The effective electron mass and effective hole mass of 7 crystals that contain molybdenum are tabulated below. I obtained them from calculations with PBE, carried out in FLEUR. The geometries come from an earlier relaxation with PBE+D3(BJ). The column with the mean atomic mass comes from the formula alone.

| crystal | structure | electron mass (mₑ) | hole mass (mₑ) | mean atomic mass (u) |
|---|---|---|---|---|
| MoAsBr | R3m | 0.456 | 1.143 | 84 |
| MoTeSe | R3m | 0.487 | 1.057 | 101 |
| MoTeSe | P6_3mc | 0.492 | 1.084 | 101 |
| MoSeS | P6_3mc | 0.543 | 0.788 | 69 |
| MoTeS | R3m | 0.563 | 0.853 | 85 |
| MoS2 | P6_3/mmc | 0.574 | 0.706 | 53 |
| MoSeS | P-6m2 | 0.638 | 0.785 | 69 |

I see a tendency for the effective electron mass to run against the effective hole mass: where the effective hole mass is larger, the effective electron mass is mostly smaller. An example against the trend: MoTeSe (P6_3mc) has a larger effective hole mass than MoTeSe (R3m), 1.084 mₑ compared with 1.057 mₑ, and still a larger effective electron mass, 0.492 mₑ compared with 0.487 mₑ.

I split the table into the 4 crystals that contain sulfur and the remainder. The mean effective hole mass is 0.783 mₑ in the first group and 1.095 mₑ in the second. The effective hole mass ranges from 0.706 mₑ for MoS2 to 1.143 mₑ for MoAsBr.